Calculated values of volume per atom and maximum zone-centre phonon frequency without LO shift follow for 13 crystals that contain lithium. Method: PET-OMat-S. Program: UPET.

```
crystal               volume per atom (Å³)  max. phonon at Γ, no LO shift (cm⁻¹)
Li2TiPbSe4 (Pmm2)                   23.169                                 307.4
Li2NbVSe6 (P4/m)                    22.126                                 222.6
Li2SnPb (Heusler)                   21.723                                 255.8
LiGaS2 (I-42d)                      20.463                                 366.6
Li3Mg3Ag2 (Amm2)                    18.612                                 361.7
Li2MgSn (Heusler)                   18.463                                 333.6
Li4CoF7 (F-43m)                     12.139                                 679.4
LiCu2 (I4/mmm)                      12.136                                 414.9
Li12Sc4SO11 (Amm2)                  12.089                                 671.3
NaLiMg2Pd2H6 (P-3m1)                12.086                                1874.2
LiPC2O6 (R32)                       10.265                                1344.7
SrLi2CdH6 (P4/mmm)                   9.865                                1512.8
Li2MnN2 (P-3m1)                      8.459                                 669.8
```

Crystals with a larger volume per atom mostly have a lower maximum zone-centre phonon frequency without LO shift. NaLiMg2Pd2H6 goes against this. Its volume per atom is larger than that of Li2MnN2 (12.086 Å³ against 8.459 Å³), yet its maximum zone-centre phonon frequency without LO shift is higher (1874.2 cm⁻¹ against 669.8 cm⁻¹). The volume per atom hardly differs between Li4CoF7 and NaLiMg2Pd2H6, 12.139 Å³ and 12.086 Å³. Their maximum zone-centre phonon frequency without LO shift does: 679.4 cm⁻¹ and 1874.2 cm⁻¹. At the top of the range in volume per atom stands Li2TiPbSe4, with 23.169 Å³. At the bottom stands Li2MnN2, with 8.459 Å³.